Table of change in volume per atom and maximum atomic spin moment for point defects in crystals that contain iron

The table below gives the change in volume per atom and maximum atomic spin moment for 6 point defects in crystals that contain iron, all of them calculated with r2SCAN+rVV10 in VASP 6.6.1.

| crystal | crystal structure | defect | change in volume (%) | max. spin moment of an atom (μB) |
|---|---|---|---|---|
| Fe2TeO6 | P4_2/mnm | 8.33% P | 10.3 | 4.07 |
| Fe3Co2Ni7 | Pmm2 | 14.3% Pt | 4.5 | 3.18 |
| FeI2 | CdI2 type | In-doped, cell of 24 atoms | 2.5 | 3.48 |
| FePd | R-3m | 25% Ag | 2.0 | 3.17 |
| FeCoNiPt | P2/m | 25% Zn | 0.4 | 3.12 |
| FeCo5 | P-6m2 | 20% Ni | −0.1 | 2.77 |

In this set, the change in volume per atom is largest for Fe2TeO6 with 8.33% P and smallest for FeCo5 with 20% Ni, at 10.3 % and −0.1 % respectively. Crystals with a larger change in volume per atom tend to have a larger maximum atomic spin moment as well, although the trend is not strict. The trend breaks down for Fe3Co2Ni7 with 14.3% Pt relative to In-doped FeI2. Its change in volume per atom is larger, at 4.5 % against 2.5 %, but its maximum atomic spin moment is smaller, at 3.18 μB against 3.48 μB. The 3 crystals that contain cobalt have a mean change in volume per atom of 1.6 %, compared with 4.9 % for the remaining ones.